## Calculated density, mean nearest-neighbour distance and band gap of crystals that contain selenium

This table lists 13 crystals that contain selenium together with their density, mean nearest-neighbour distance and band gap, each computed with PBE+D3 as implemented in CP2K.

| crystal | structure | density (g/cm³) | mean nearest-neighbour distance (Å) | band gap (eV) |
|---|---|---|---|---|
| GaInSe2 | P3m1 | 5.125 | 2.5836 | 0.3 |
| Cd3Te2Se | P3m1 | 5.612 | 2.7481 | 0.3 |
| SnSeS | P3m1 | 5.066 | 2.6664 | 0.6 |
| K5CuSe3 | P-62m | 2.626 | 2.9016 | 0.6 |
| Na7LiSe4 | P-43m | 2.672 | 2.8693 | 2.1 |
| Cu2ZnSnSe4 | I-42m | 5.571 | 2.4460 | 0.0 |
| Zn2Cd2SeS3 | Amm2 | 4.745 | 2.4178 | 1.0 |
| Ga2TeSe | R3m | 5.097 | 2.5231 | 0.4 |
| InCuSe2 | I-42d | 5.657 | 2.4719 | 0.0 |
| MgZnSe2 | Cmmm | 3.967 | 2.4878 | 1.7 |
| ZnSe | wurtzite | 5.233 | 2.4583 | 1.3 |
| GaSe | P-6m2 | 4.889 | 2.4694 | 0.7 |
| Zn2Hg2SeS3 | P3m1 | 6.241 | 2.4401 | 0.2 |

In broad terms, the density tends to be lower where the band gap is larger. One exception is ZnSe relative to K5CuSe3. The band gap is 1.3 eV for ZnSe and 0.6 eV for K5CuSe3, but the density of ZnSe, 5.233 g/cm³, is higher than the 2.626 g/cm³ of K5CuSe3. Values of the density range from 2.626 g/cm³ for K5CuSe3 to 6.241 g/cm³ for Zn2Hg2SeS3.